Calculations with r2SCAN, performed in VASP, provide the effective hole mass, effective electron mass and minimum direct gap of 13 crystals that contain oxygen, which are shown in the table. The crystal structures were relaxed beforehand with a different method, PBE+D3(BJ). The mean atomic mass needs no calculation, since it is determined by the formula of each crystal.

| crystal | structure | hole mass (mₑ) | electron mass (mₑ) | mean atomic mass (u) | minimum direct gap (eV) |
|---|---|---|---|---|---|
| CdPbO2 | P2_1/m | 0.88 | 0.377 | 87.90 | 1.1 |
| PbO | P4/nmm | 2.71 | 0.319 | 111.60 | 2.5 |
| AgSbO2 | P4mm | 0.70 | 0.493 | 65.41 | 1.3 |
| WMoO4 | P-6m2 | 0.49 | 0.645 | 57.30 | 1.5 |
| MgCd2Sn3O6 | P4mm | 0.87 | 1.186 | 58.44 | 0.9 |
| BaO | P4/nmm | 1.64 | 0.794 | 76.66 | 4.2 |
| CdSnO2 | P2_1/m | 0.87 | 0.410 | 65.78 | 1.2 |
| ZnCdSnO3 | P4mm | 0.84 | 0.319 | 57.42 | 1.0 |
| MgAl2SiO6 | P-3m1 | 1.31 | 0.470 | 20.23 | 2.1 |
| SrO | P4/nmm | 1.49 | 0.404 | 51.81 | 3.9 |
| MgCdSnO3 | P4mm | 0.67 | 0.381 | 50.57 | 1.4 |
| ScGaO3 | P3m1 | 1.06 | 0.350 | 32.54 | 2.2 |
| ZnSnO2 | Imma | 0.89 | 0.253 | 54.02 | 2.1 |

The effective electron mass ranges from 0.253 mₑ for ZnSnO2 to 1.186 mₑ for MgCd2Sn3O6. Knowing the effective electron mass of a crystal in this table does not allow a reliable guess at its effective hole mass. Grouping the table shows a difference in effective electron mass: a mean of 0.679 mₑ for the 3 crystals that contain magnesium, and 0.436 mₑ for the rest.